# Computed density and mean nearest-neighbour distance for crystals that contain carbon

Below are 9 crystals that contain carbon with their density and mean nearest-neighbour distance, each calculated with PBE+D3 using Quantum ESPRESSO.

| crystal | structure | density (g/cm³) | mean nearest-neighbour distance (Å) |
|---|---|---|---|
| Sn5C3 | P-43m | 6.32 | 2.346 |
| SiC | rock salt | 4.05 | 2.018 |
| Si5C3 | P-43m | 2.92 | 1.990 |
| GeSiC2 | P-4m2 | 4.62 | 1.920 |
| SiC | zinc blende | 3.20 | 1.890 |
| SiC | P6_3mc | 3.20 | 1.888 |
| KZnCO3F | P-6m2 | 3.38 | 1.695 |
| K2CaC2O6 | R-3m | 2.55 | 1.672 |
| Ca2SiCO6 | R32 | 2.70 | 1.616 |

- The table places Sn5C3 at the top in mean nearest-neighbour distance with 2.346 Å and Ca2SiCO6 at the bottom with 1.616 Å.
- As a rule, the mean nearest-neighbour distance is larger where the density is higher, with some exceptions.
- Against the trend, the mean nearest-neighbour distance of KZnCO3F is smaller than that of Si5C3, 1.695 Å against 1.990 Å, although its density is higher, 3.38 g/cm³ against 2.92 g/cm³.